Table of mean nearest-neighbour distance and density, crystals of four elements

We calculated mean nearest-neighbour distance and density for 16 crystals of four elements. The runs used SevenNet-l3i5 in SevenNet. Results are in the table. The calculations do not give the mean atomic mass. The formula fixes it. Caveat: a calculated result does not mean the crystal can be made. Some of these crystals exist only on paper.

| crystal | mean nearest-neighbour distance (Å) | mean atomic mass (u) | density (g/cm³) |
|---|---|---|---|
| Ba2CaB2O6 (C2/m) | 1.735 | 39.30 | 4.54 |
| HfTiV2O8 (Cm) | 1.902 | 38.02 | 5.13 |
| CaLi2GeO4 (I-42m) | 1.910 | 23.82 | 3.48 |
| AlInCu2O4 (P-31m) | 1.914 | 41.61 | 5.72 |
| MgZnCd2O4 (P3m1) | 2.052 | 47.31 | 5.37 |
| La2AlRuO6 (P4/mmm) | 2.074 | 50.19 | 6.99 |
| Sr2LiReO6 (Fm-3m) | 2.099 | 46.44 | 6.13 |
| Ba2TiMoO6 (P4/mmm) | 2.184 | 51.45 | 6.20 |
| V4Co4Si3Ge (P-43m) | 2.360 | 49.70 | 6.06 |
| Y6ScGaN8 (C2/m) | 2.371 | 47.51 | 5.71 |
| ZnCdSeS (Pmm2) | 2.465 | 72.21 | 4.83 |
| MnFe2Ni5Pt4 (Pmmm) | 2.584 | 103.37 | 13.23 |
| MgCd5Se3S3 (P3m1) | 2.589 | 76.62 | 4.62 |
| Mn2HgTe2Se (P3m1) | 2.671 | 107.44 | 5.75 |
| Na3CaBiSe4 (P-43m) | 2.877 | 70.43 | 3.55 |
| Cs2Rb3KBr6 (Cmmm) | 3.631 | 86.73 | 3.75 |

The mean nearest-neighbour distance of Cs2Rb3KBr6 is the largest in the set (3.631 Å). The mean nearest-neighbour distance of Ba2CaB2O6 is the smallest (1.735 Å). The trend is positive. Crystals whose mean nearest-neighbour distance is larger usually show a higher mean atomic mass. Na3CaBiSe4 and MnFe2Ni5Pt4 go against this. Na3CaBiSe4 has the larger mean nearest-neighbour distance (2.877 Å against 2.584 Å), yet its mean atomic mass is lower: 70.43 u against 103.37 u.